### Band gap and mean nearest-neighbour distance of crystals of space group P31m that contain nitrogen

This entry recorded the band gap and mean nearest-neighbour distance of 12 crystals of space group P31m that contain nitrogen. All values were calculated at the LDA level with CP2K.

| crystal | band gap (eV) | mean nearest-neighbour distance (Å) |
|---|---|---|
| Al2InB3N6 | 3.2 | 1.653 |
| Al2Ga3InSb3N3 | 0.0 | 2.160 |
| Al6As2PN3 | 0.0 | 2.022 |
| Al2Ga3InAs3N3 | 0.0 | 2.086 |
| Al6AsP2N3 | 0.0 | 2.014 |
| Al3GaIn2N6 | 1.6 | 1.924 |
| AlGa5N6 | 2.4 | 1.911 |
| Al3Ga2InN6 | 2.3 | 1.909 |
| Al2GaB3N6 | 4.0 | 1.634 |
| In6As5N | 0.0 | 2.418 |
| Al5GaN6 | 4.1 | 1.877 |
| ScAl5N6 | 3.8 | 1.883 |

No crystal in the table exceeded In6As5N in mean nearest-neighbour distance, which came to 2.418 Å, and none fell below Al2GaB3N6, at 1.634 Å. The table showed a tendency for crystals of larger band gap to have a smaller mean nearest-neighbour distance. Compared with Al3Ga2InN6, AlGa5N6 had a larger band gap, 2.4 eV against 2.3 eV, but a larger mean nearest-neighbour distance, 1.911 Å against 1.909 Å, contrary to the tendency.